**Table of lattice parameter c and mean nearest-neighbour distance for crystals of space group P4/mmm that contain carbon**

I calculated the lattice parameter c and mean nearest-neighbour distance of 6 crystals of space group P4/mmm that contain carbon with revPBE, using SIESTA 5.4.2, and the table lists the results.

| crystal | c (Å) | mean nearest-neighbour distance (Å) |
|---|---|---|
| TaCrC2 | 4.3573 | 2.18 |
| TiTaC2 | 4.4223 | 2.21 |
| TiNbC2 | 4.4226 | 2.21 |
| TaNbC2 | 4.4892 | 2.25 |
| HfTaC2 | 4.5635 | 2.28 |
| ZrTaC2 | 4.5761 | 2.29 |

On the whole, the mean nearest-neighbour distance is larger where the lattice parameter c is larger. The lattice parameter c changes direction along the series TiTaC2 4.4223 Å, ZrTaC2 4.5761 Å, HfTaC2 4.5635 Å, in which only one element moves down its group.